## Table of mean nearest-neighbour distance and surface energy for films with (110) faces

The table lists the mean nearest-neighbour distance and surface energy of 16 films with (110) faces, calculated with EAM in LAMMPS.

```
crystal       crystal structure    film  mean nearest-neighbour distance (Å)  surface energy (J/m²)
Ru(110)                     fcc   6.7 Å                               2.6743                    2.9
AlCu(110)                P4/mmm   5.9 Å                               2.5624                    1.4
AuPd(110)                P4/nmm   6.1 Å                               2.7269                    1.3
FeNiPt2(110)               Pmmm   6.5 Å                               2.5374                    2.4
AlNi(110)             CsCl type  10.1 Å                               2.4373                    1.9
Pt(110)                     fcc   6.9 Å                               2.6051                    1.8
ZrNi(110)                  Cmcm   9.4 Å                               2.5879                    2.4
TaW(110)                   Cmme   5.2 Å                               2.6804                    2.6
Fe2CoNi(110)             P4/mmm   3.6 Å                               2.4781                    1.8
NiPd(110)                P4/mmm   9.6 Å                               2.5944                    1.6
NiCu(110)                P4/mmm   5.2 Å                               2.4976                    1.7
WMo2(110)                I4/mmm   6.7 Å                               2.7054                    2.3
Pd(110)                     fcc   9.6 Å                               2.6480                    1.5
FeCoNi2(110)               Pmmm   8.0 Å                               2.4792                    1.7
V(110)                      bcc   8.5 Å                               2.5806                    2.1
FePt2Mo(110)             P4/mmm   5.7 Å                               2.6418                    2.4
```

Here the mean nearest-neighbour distance and the surface energy do not vary together in any recognizable way. Averaged over the 3 crystals that contain palladium, the surface energy is 1.5 J/m², compared with 2.1 J/m² for the rest.